For 17 crystals that contain cobalt, we calculated the densities of states near the Fermi level with r2SCAN in GPAW 26.7.0, and the results are collected below. The mean atomic mass depends only on the formula, so it is not an outcome of the calculations.

```
crystal              DOS within 0.2 eV of the Fermi level (states/eV per atom)  mean atomic mass (u)
CoAg3 (Cu3Au type)                                                        0.31                 95.64
TaCo3Ru3Mo (P-4m2)                                                        0.84                 94.61
TaCo4Mo (F-43m)                                                           1.65                 85.44
TaNbCo5Ru (Pmm2)                                                          0.78                 83.70
Co2Pt2Si3Ge (Pm)                                                          0.20                 83.11
LaCo2Ge2 (I4/mmm)                                                         0.68                 80.41
CoPd3Si2Ge2 (Pm)                                                          0.28                 72.45
HfCo3P2 (P6/mmm)                                                          0.63                 69.54
CoNiGe2 (Pmc2_1)                                                          0.29                 65.72
Ti4Co4NiRu (P4/mmm)                                                       0.88                 58.70
HfCo2NiSi4 (Pm)                                                           0.52                 58.42
CoPdSi2 (Pmc2_1)                                                          0.27                 55.38
Al4CoNiRu2 (Cmmm)                                                         0.43                 53.46
Co2NiPtB4 (Pm)                                                            0.48                 51.86
Mg2Co3Cu3C2 (P-4m2)                                                       0.53                 44.01
AlCo (WC type)                                                            0.48                 42.96
ScCo3B2 (P6/mmm)                                                          0.50                 40.56
```

The density of states near the Fermi level ranges from 0.20 states/eV per atom for Co2Pt2Si3Ge up to 1.65 states/eV per atom for TaCo4Mo. The table shows no clear relationship between the mean atomic mass and the density of states near the Fermi level. The mean atomic mass of TaNbCo5Ru and of Co2Pt2Si3Ge is nearly identical, at 83.70 u and 83.11 u, yet the density of states near the Fermi level is 0.78 states/eV per atom for TaNbCo5Ru and 0.20 states/eV per atom for Co2Pt2Si3Ge.